### Computed defect formation energy and gap between filled and empty levels of point defects in crystals that contain zinc

For 17 point defects in crystals that contain zinc, PBEsol calculations in GPAW 26.7.0 yield the defect formation energy and gap between filled and empty levels shown in the table.

```
crystal      crystal structure                                                                          defect  defect formation energy (eV)  gap between filled and empty levels (eV)
ZnGeP2                   P-4m2                                              P-on-Zn antisite, cell of 32 atoms                         2.760                                     0.000
ZnCu2GeTe4               I-42m    Cu-on-Ge antisite, −0.5% biaxial strain in the (001) plane, cell of 32 atoms                         0.452                                     0.000
Zn3HgTe2Se2               Pmm2                                      Zn vacancy (site 3 of 3), cell of 31 atoms                         2.424                                     0.000
Cu2ZnSnS4                  I-4                                             Zn-on-Sn antisite, cell of 32 atoms                         0.052                                     0.000
Zn2InCuSe4               I-42m                                                    In vacancy, cell of 31 atoms                         3.052                                     0.000
Li6ZnCl8                 Fm-3m                                      Cl vacancy (6-fold site), cell of 29 atoms                         4.623                                     0.019
Zn6TeSe3S2                P3m1                                Se-on-S antisite (site 2 of 2), cell of 36 atoms                         0.206                                     0.340
CdZnS2                     R3m                      Zn-on-S antisite (next to 3 Cd and 1 Zn), cell of 28 atoms                         4.024                                     0.402
Zn2TeSe                     Cm  Se-on-Te antisite, −1.5% biaxial strain in the (11-20) plane, cell of 32 atoms                        -0.657                                     0.555
MgZn2CdO4                 P3m1                                             Zn-on-Cd antisite, cell of 32 atoms                        -1.066                                     0.601
ZnCr2O4                 spinel                                                     O vacancy, cell of 27 atoms                         4.781                                     0.731
MgZnCdO3                Cmc2_1                       O vacancy (next to 1 Cd, 1 Mg and 2 Zn), cell of 23 atoms                         3.773                                     1.041
ZnSe                     I-4m2       O interstitial, +1.2% biaxial strain in the (001) plane, cell of 33 atoms                         0.129                                     1.182
ZnTe                  wurtzite                                                O interstitial, cell of 37 atoms                        -0.391                                     1.301
Zn5Se2S3                   R3m                                Se-on-S antisite (site 2 of 3), cell of 30 atoms                         0.328                                     1.458
MgZn2O3                   P31m                               Mg-on-Zn antisite (site 2 of 2), cell of 36 atoms                        -2.362                                     1.516
Mg4ZnCdO6                P-3m1                               Cd-on-Mg antisite (site 2 of 2), cell of 48 atoms                         3.982                                     1.775
```

In this set the defect formation energy does not follow the gap between filled and empty levels in any clear way. The O vacancy in ZnCr2O4 has the highest defect formation energy in the table, at 4.781 eV, and the Mg-on-Zn antisite in MgZn2O3 the lowest, at -2.362 eV.

Each defect is neutral, and its energy counts atoms as exchanged with the pure elements.